# Computed density, band gap and formation energy across crystals that contain caesium

Using SIESTA with PBEsol, the density, band gap and formation energy were calculated for 8 crystals that contain caesium, and the table below gives the values.

| crystal | density (g/cm³) | band gap (eV) | formation energy (eV/atom) |
|---|---|---|---|
| CsW2P2 (I4/mmm) | 8.4 | 0.0 | -0.3045 |
| Cs2PtS2 (Immm) | 6.3 | 1.1 | -1.1435 |
| CsTlF3 (Fm-3m) | 6.2 | 1.6 | -2.4404 |
| CsGaSeO (Pmm2) | 4.9 | 0.0 | -1.1962 |
| Cs3NaF4 (Pm-3m) | 4.3 | 4.4 | -2.7682 |
| CsLiS (P4/nmm) | 3.8 | 2.7 | -1.3781 |
| CsKS (P4/nmm) | 3.3 | 2.4 | -1.2505 |
| CsSc2P2 (I4/mmm) | 3.2 | 0.0 | -1.0510 |

CsW2P2 has the highest formation energy in the table, -0.3045 eV/atom, and Cs3NaF4 the lowest formation energy, -2.7682 eV/atom. On the whole, a higher formation energy goes with a smaller band gap in this table. Cs2PtS2 and CsGaSeO run against this tendency: the formation energy of Cs2PtS2 is higher (-1.1435 eV/atom against -1.1962 eV/atom), yet its band gap is larger (1.1 eV against 0.0 eV).